**Transverse speed of sound, shear modulus and elastic constant C11 for a set of crystals of space group P4/mmm**

The table below gives the calculated transverse speed of sound, shear modulus and elastic constant C11 of 10 crystals of space group P4/mmm, obtained with SevenNet-0 in SevenNet 0.13.0. The mean atomic mass follows from the formula alone and needs no calculation.

\begin{tabular}{lrrrr}
\hline
crystal & transverse speed of sound (km/s) & shear modulus (GPa) & mean atomic mass (u) & C11 (GPa) \\
\hline
MgZrAl2O6 & 4.842 & 105 & 26.5 & 387.13 \\
Ni2Ru3 & 1.952 & 42 & 84.1 & 332.05 \\
HfSnSO2 & 2.892 & 59 & 72.3 & 327.38 \\
SrNb2PbO6 & 2.911 & 59 & 57.7 & 308.93 \\
KLaZr2O6 & 3.873 & 78 & 45.6 & 283.01 \\
Ca2VFeO6 & 4.192 & 72 & 28.3 & 249.99 \\
Ca3MgO4 & 4.615 & 70 & 26.1 & 200.10 \\
CdPd & 1.371 & 19 & 109.4 & 125.60 \\
Pb2SbF & 1.232 & 12 & 138.8 & 81.35 \\
Cd2TeSe & 1.699 & 19 & 107.8 & 79.55 \\
\hline
\end{tabular}

On the whole, the shear modulus is higher where the transverse speed of sound is higher. One exception is Ca3MgO4, whose transverse speed of sound of 4.615 km/s is higher than the 3.873 km/s of KLaZr2O6, whilst its shear modulus, 70 GPa, is lower than 78 GPa. Averaged over the 6 crystals that contain oxygen, the shear modulus is 74 GPa. For the others it is 23 GPa.